Single layers: calculated mean nearest-neighbour distance and ionisation energy

For 17 single layers, we calculated the mean nearest-neighbour distance and ionisation energy with PBEsol, using GPAW, and the results are collected in the table below.

| crystal | mean nearest-neighbour distance (Å) | ionisation energy (eV) |
|---|---|---|
| CrCl3 | 2.3244 | 6.5 |
| AsCl3 | 2.4946 | 7.2 |
| GeSnSb4Se8 | 2.7884 | 5.1 |
| Pb2SO | 2.5817 | 4.3 |
| SiGe5P6 | 2.3267 | 5.7 |
| Pt3Te2Se4 | 2.5646 | 5.3 |
| GaIn3Se3S | 2.5241 | 6.1 |
| Bi3SbSe6 | 2.8417 | 5.8 |
| Al4Se3S | 2.4005 | 6.0 |
| ScInSb4Se8Br2 | 2.6638 | 5.5 |
| Na2ReI3Br3 | 2.6772 | 6.0 |
| SnAsSe3 | 2.4869 | 5.1 |
| GeSiO3 | 1.8254 | 5.9 |
| W3Se2S4 | 2.4251 | 5.5 |
| PtSeS | 2.4284 | 5.9 |
| BiI3 | 3.0742 | 6.5 |
| CaZnBr4 | 2.6668 | 7.3 |

Sorting the crystals by ionisation energy brings no visible order to their mean nearest-neighbour distance. The values of the ionisation energy span from 4.3 eV, found for Pb2SO, to 7.3 eV, found for CaZnBr4.